The values in the following table are the mean nearest-neighbour distance and minimum direct gap of 9 crystals that contain boron. I obtained them from WC calculations carried out in SIESTA. The column of mean atomic mass needs no calculation, since the formula fixes it.

| crystal | structure | mean atomic mass (u) | mean nearest-neighbour distance (Å) | minimum direct gap (eV) |
|---|---|---|---|---|
| BN | zinc blende | 12.4 | 1.5694 | 8.8 |
| Ba2CaB2O6 | R-3m | 39.3 | 1.7318 | 4.4 |
| Al2BN3 | P3m1 | 17.8 | 1.7273 | 4.0 |
| Al2GaB3N6 | P3m1 | 20.0 | 1.6671 | 3.7 |
| BP | wurtzite | 20.9 | 1.9679 | 2.7 |
| B6P | R-3m | 13.7 | 1.7778 | 2.4 |
| Sr2MgB2Se6 | C2/m | 63.2 | 2.2381 | 1.2 |
| GaBPN | P3m1 | 31.4 | 1.7835 | 0.5 |
| B2TeC | I-42d | 40.3 | 1.8599 | 0.2 |

Where one crystal has a larger minimum direct gap than another, its mean nearest-neighbour distance is usually smaller. The tendency does not hold for Ba2CaB2O6 and Al2GaB3N6: with 4.4 eV the minimum direct gap of Ba2CaB2O6 is larger than the 3.7 eV of Al2GaB3N6, while the mean nearest-neighbour distance of Ba2CaB2O6, 1.7318 Å, is larger than that of Al2GaB3N6, 1.6671 Å. I find the largest mean nearest-neighbour distance for Sr2MgB2Se6 and the smallest for BN, at 2.2381 Å and 1.5694 Å respectively.